Crystals of space group P4/nmm and their calculated mean nearest-neighbour distance, formation energy and density of states near the Fermi level

Calculations with PBEsol in VASP 6.6.1 provide the mean nearest-neighbour distance, formation energy and density of states near the Fermi level of the 12 crystals of space group P4/nmm compiled below.

| crystal | mean nearest-neighbour distance (Å) | formation energy (eV/atom) | DOS within 0.2 eV of the Fermi level (states/eV per atom) |
|---|---|---|---|
| AlNi | 2.404 | -0.44 | 0.57 |
| LaNiAsO | 2.344 | -1.94 | 0.41 |
| NbSiBi | 2.725 | -0.29 | 0.28 |
| PtSi | 2.423 | -0.69 | 0.13 |
| NbMoC | 2.102 | -0.44 | 0.51 |
| LaCuPS | 2.625 | -1.10 | 0.22 |
| Li2Sb | 2.777 | -0.50 | 0.25 |
| TaRh | 2.611 | -0.40 | 0.83 |
| KVAs | 2.729 | -0.35 | 0.85 |
| ZrWN | 2.193 | -0.30 | 0.88 |
| SrMnIn2 | 2.945 | 0.07 | 0.86 |
| CaMnZn | 2.706 | 0.11 | 0.76 |

ZrWN has the highest density of states near the Fermi level in the table (0.88 states/eV per atom), and PtSi the lowest density of states near the Fermi level (0.13 states/eV per atom). A higher density of states near the Fermi level generally goes with a higher formation energy in this set. Comparing AlNi with NbSiBi gives a counterexample. The density of states near the Fermi level of AlNi (0.57 states/eV per atom) exceeds that of NbSiBi (0.28 states/eV per atom), while the formation energy of AlNi (-0.44 eV/atom) is lower than that of NbSiBi (-0.29 eV/atom). Another exception is found in ZrWN relative to CaMnZn: the density of states near the Fermi level is higher for ZrWN (0.88 states/eV per atom versus 0.76 states/eV per atom), whereas the formation energy is lower for ZrWN (-0.30 eV/atom versus 0.11 eV/atom).